### Table of effective hole mass and minimum direct gap, crystals that contain arsenic

Calculations with r2SCAN in GPAW 26.7.0 gave effective hole mass and minimum direct gap for 14 crystals that contain arsenic. The results are listed below. The mean atomic mass is not a calculated result. It follows from the formula.

| crystal | mean atomic mass (u) | hole mass (mₑ) | minimum direct gap (eV) |
|---|---|---|---|
| Ga2CdGeAs4 (I-42m) | 78 | 0.084 | 0.45 |
| AlIn2SbAs2 (I-4m2) | 88 | 0.097 | 0.48 |
| LiIn3As2Se2 (P-4m2) | 82 | 0.211 | 0.78 |
| Cu3AsSe3 (R3c) | 72 | 0.858 | 0.93 |
| Al4SbAsP2 (P-42m) | 46 | 0.283 | 0.95 |
| AlIn2As2P (Imm2) | 73 | 0.176 | 1.05 |
| Ga3AlAs4 (P-43m) | 67 | 0.159 | 1.30 |
| AlInAsP (Pm) | 62 | 0.239 | 1.48 |
| AlGa2As2P (I-4m2) | 58 | 0.204 | 1.81 |
| Al4As3P (I-42m) | 45 | 0.289 | 1.83 |
| Ag3AsS3 (R3c) | 71 | 0.546 | 1.84 |
| B3As2P (Imm2) | 36 | 0.244 | 2.05 |
| Na3AsS4 (I-42m) | 34 | 1.867 | 2.72 |
| Na6SbAsO8 (P23) | 29 | 4.150 | 3.33 |

Sorted by minimum direct gap, the crystals show a mostly rising effective hole mass. A crystal with a larger minimum direct gap usually has a larger effective hole mass. AlGa2As2P does not follow this. Its minimum direct gap is larger than that of Cu3AsSe3, 1.81 eV against 0.93 eV. Yet its effective hole mass is smaller: 0.204 mₑ against 0.858 mₑ. Na6SbAsO8 has the largest effective hole mass in the table, 4.150 mₑ. The smallest effective hole mass belongs to Ga2CdGeAs4, with 0.084 mₑ.